**Computed maximum atomic spin moment, change in volume per atom, density of states near the Fermi level and substitution energy for a set of point defects in crystals that contain manganese**

For 9 point defects in crystals that contain manganese, the maximum atomic spin moment, change in volume per atom, density of states near the Fermi level and substitution energy were calculated with PBEsol in VASP, and the table gathers the results.

```
crystal     crystal structure                      defect  max. spin moment of an atom (μB)  change in volume (%)  DOS within 0.4 eV of the Fermi level (states/eV per atom)  substitution energy (eV)
MnN               zinc blende   O-doped, cell of 32 atoms                              1.88                 2.211                                                       0.94                      -0.8
MnAl2Ni3               P4/mmm  Pd-doped, cell of 24 atoms                              3.41                 1.771                                                       0.56                      -0.3
MnNi2Sb               Heusler  Pd-doped, cell of 32 atoms                              3.52                 1.381                                                       0.57                      -0.1
MnCuSb                  I-4m2  Ge-doped, cell of 24 atoms                              3.81                -1.978                                                       0.38                       0.1
Mn2Co21B6               Fm-3m  Pd-doped, cell of 29 atoms                              2.52                 1.647                                                       1.13                       0.3
Na2Mn2SbAs               P4mm  Sn-doped, cell of 24 atoms                              2.28                 0.788                                                       0.64                       0.6
MnAuSb           half-Heusler  Fe-doped, cell of 24 atoms                              4.14                -0.486                                                       0.61                       0.8
MnCo2Si               Heusler  Ge-doped, cell of 32 atoms                              2.96                 0.640                                                       0.39                       0.8
MnB2                   P6/mmm  Co-doped, cell of 24 atoms                              2.14                -0.538                                                       0.36                       1.2
```

Of all the crystals listed, O-doped MnN has the largest change in volume per atom (2.211 %) and Ge-doped MnCuSb the smallest change in volume per atom (-1.978 %). Crystals with a larger change in volume per atom tend to have a lower substitution energy. One pair that goes against it is Ge-doped MnCo2Si and Ge-doped MnCuSb. Although Ge-doped MnCo2Si has the larger change in volume per atom, 0.640 % compared with -1.978 %, its substitution energy of 0.8 eV is higher than the 0.1 eV of Ge-doped MnCuSb. Those that contain antimony, 4 in all, reach a mean change in volume per atom of -0.074 %, while the remaining crystals average 1.146 %. These are neutral defects. Their energies are calculated for atoms exchanged with the pure elements.